### Crystals of space group Pmn2_1: calculated lattice thermal conductivity at 300 K and lattice parameter a

The values below are lattice thermal conductivity at 300 K and lattice parameter a of 9 crystals of space group Pmn2_1, computed with PBEsol as implemented in the unnamed plane-wave code.

```
crystal  lattice thermal conductivity at 300 K (W/(m K))   a (Å)
In2SbAs                                              9.2  4.4597
ZnCdTe2                                              4.6  4.4130
GaAlSb2                                             26.1  4.3249
AlInP2                                              26.9  4.0022
GaAlAs2                                             29.8  3.9962
GaAlP2                                              41.2  3.8469
InAlN2                                              63.6  3.2956
GaAlN2                                             128.4  3.1471
B2PN                                                77.3  2.8641
```

Of all entries, GaAlN2 has the highest lattice thermal conductivity at 300 K, 128.4 W/(m K), and ZnCdTe2 the lowest, 4.6 W/(m K). As a tendency, lattice thermal conductivity at 300 K and lattice parameter a move in opposite directions across these crystals. In2SbAs has a higher lattice thermal conductivity at 300 K than ZnCdTe2 (9.2 W/(m K) against 4.6 W/(m K)), yet its lattice parameter a is larger: 4.4597 Å against 4.4130 Å. The 3 crystals that contain nitrogen have a mean lattice thermal conductivity at 300 K of 89.8 W/(m K), the others a mean of 23.0 W/(m K).